**Table of mean nearest-neighbour distances for crystals of space group R3m that contain nitrogen**

I calculated the mean nearest-neighbour distances of 11 crystals of space group R3m that contain nitrogen with SevenNet-l3i5 in SevenNet, and the table below lists the results. Mean atomic masses follow from the formulas and are given here only for comparison.

```
crystal     mean atomic mass (u)  mean nearest-neighbour distance (Å)
Tl3Se3N                      123                                2.456
RuWN                         100                                2.129
TaNbCN                        75                                2.196
Ti2InN                        56                                2.321
ZnSnN2                        53                                2.071
YScGaInN4                     47                                2.281
MgSnN2                        43                                2.072
HfSi2N4                       42                                1.874
ZnGeN2                        42                                1.891
Ti2Cr2MoN5                    37                                2.074
ZnSiN2                        30                                1.789
```

The mean nearest-neighbour distance ranges from 1.789 Å for ZnSiN2 to 2.456 Å for Tl3Se3N. There is a tendency for the mean nearest-neighbour distance to be larger in crystals whose mean atomic mass is higher, but it does not hold for every pair. An exception I find is RuWN, whose mean atomic mass (100 u) is higher than that of Ti2InN (56 u) while its mean nearest-neighbour distance (2.129 Å) is smaller than that of Ti2InN (2.321 Å). ZnSnN2 and Ti2Cr2MoN5 are another exception: ZnSnN2 has the higher mean atomic mass (53 u against 37 u), yet its mean nearest-neighbour distance is smaller (2.071 Å against 2.074 Å). I find the mean nearest-neighbour distance increasing at every step of the series ZnSiN2 1.789 Å, ZnGeN2 1.891 Å, ZnSnN2 2.071 Å.